We worked through 15 crystals of space group Cm in CP2K 2026.2, computing the effective electron mass and density of each with PBE+D3, and the results went into the table below.

```
crystal      electron mass (mₑ)  density (g/cm³)
Zn2Cd2Te3S                 0.07             5.48
Bi4TeSeS4                  0.19             6.90
MgZn3Te4                   0.10             5.05
GaInO3                     0.16             6.20
MgZnSe2                    0.14             4.17
Bi3SbTe3Se3                0.13             7.18
Cd4B3SbO10                 1.03             5.57
ZnCdSn2O6                  0.16             6.27
AlGa2InS6                  0.17             3.87
AlGaInAs3                  0.03             4.81
Zn4B3SbO10                 0.88             4.57
LuGa3O6                    0.26             6.62
LuAlGaInO6                 0.28             6.83
BiSb3S6                    0.20             5.10
MgZn3O4                    0.20             4.81
```

The densities and effective electron masses in the table did not line up in any clear way. Of all the crystals, Bi3SbTe3Se3 had the highest density, 7.18 g/cm³, and AlGa2InS6 had the lowest density, 3.87 g/cm³. The density alone did not settle the effective electron mass. Zn2Cd2Te3S at 5.48 g/cm³ and Cd4B3SbO10 at 5.57 g/cm³ were close in density, yet their effective electron masses were 0.07 mₑ and 1.03 mₑ. Among the 3 crystals that contain magnesium, the average density was 4.68 g/cm³, against 5.78 g/cm³ among all the others.